The table gives minimum direct gap, electron affinity and ionisation energy for 12 films with (110) faces, calculated with PBE in GPAW. Relaxation of the structures was done first, with PBEsol.

| crystal | crystal structure | film | minimum direct gap (eV) | electron affinity (eV) | ionisation energy (eV) |
|---|---|---|---|---|---|
| ZrTiO4(110) | Pmc2_1 | 7.1 Å | 3.39 | 4.1 | 7.450 |
| Cs2HfCl6(110) | Fm-3m | 10.9 Å | 4.10 | 3.0 | 7.139 |
| AgCl(110) | rock salt | 3.8 Å | 1.76 | 4.3 | 6.019 |
| GeSe2(110) | I-42d | 10.2 Å | 1.38 | 4.3 | 5.680 |
| ZnSe(110) | zinc blende | 8.0 Å | 1.96 | 3.7 | 5.676 |
| ZnSnP2(110) | I-42d | 4.0 Å | 1.49 | 4.1 | 5.326 |
| AlAs(110) | zinc blende | 18.1 Å | 1.53 | 4.3 | 5.192 |
| SiC(110) | zinc blende | 6.2 Å, H-capped | 2.44 | 2.7 | 5.173 |
| InN(110) | zinc blende | 5.3 Å | 0.75 | 4.5 | 5.153 |
| InAlN2(110) | I-42d | 5.0 Å | 0.78 | 4.3 | 4.988 |
| GaSb(110) | zinc blende | 4.3 Å | 1.40 | 3.6 | 4.608 |
| KBiS2(110) | P4/mmm | 11.8 Å | 0.15 | 4.1 | 4.265 |

- At the top of the range in minimum direct gap stands Cs2HfCl6(110), with 4.10 eV. At the bottom stands KBiS2(110), with 0.15 eV.
- The tendency is for the ionisation energy to be higher in crystals whose minimum direct gap is larger.
- Not every pair follows the tendency. SiC(110) has a larger minimum direct gap than GeSe2(110) (2.44 eV and 1.38 eV), but its ionisation energy is lower (5.173 eV and 5.680 eV).